**Computed band gap and surface energy for films with (11-20) faces**

Using VASP at the PBEsol level, we obtained the band gap and surface energy of 9 films with (11-20) faces, as listed below.

| crystal | crystal structure | film | band gap (eV) | surface energy (J/m²) |
|---|---|---|---|---|
| TaNb3C4(11-20) | R-3m | 4.7 Å | 0.00 | 3.56 |
| TiWC2(11-20) | R-3m | 6.1 Å | 0.00 | 3.35 |
| ZrHfCN(11-20) | P3m1 | 4.8 Å | 0.00 | 3.09 |
| SrCa3O4(11-20) | R-3m | 8.6 Å | 1.99 | 1.47 |
| CuAg(11-20) | P3m1 | 6.9 Å | 0.00 | 1.25 |
| Ca4Sb2Se(11-20) | P-6m2 | 5.0 Å | 0.74 | 0.51 |
| Al2InBP4(11-20) | P3m1 | 3.8 Å | 1.27 | 0.44 |
| GaAgBrN(11-20) | R3m | 8.3 Å | 0.75 | 0.40 |
| CdHgSeS(11-20) | P3m1 | 4.2 Å | 1.81 | 0.21 |

Of all entries, TaNb3C4(11-20) has the highest surface energy (3.56 J/m²) and CdHgSeS(11-20) the lowest (0.21 J/m²). A higher surface energy mostly goes together with a smaller band gap. For SrCa3O4(11-20) and GaAgBrN(11-20), the trend does not hold: the surface energy is 1.47 J/m² for SrCa3O4(11-20) and 0.40 J/m² for GaAgBrN(11-20), whereas the band gap is 1.99 eV and 0.75 eV, respectively, so the band gap of SrCa3O4(11-20) is larger. Of the crystals in the table, 3 contain carbon. Their mean surface energy is 3.33 J/m², whereas that of the others is 0.71 J/m².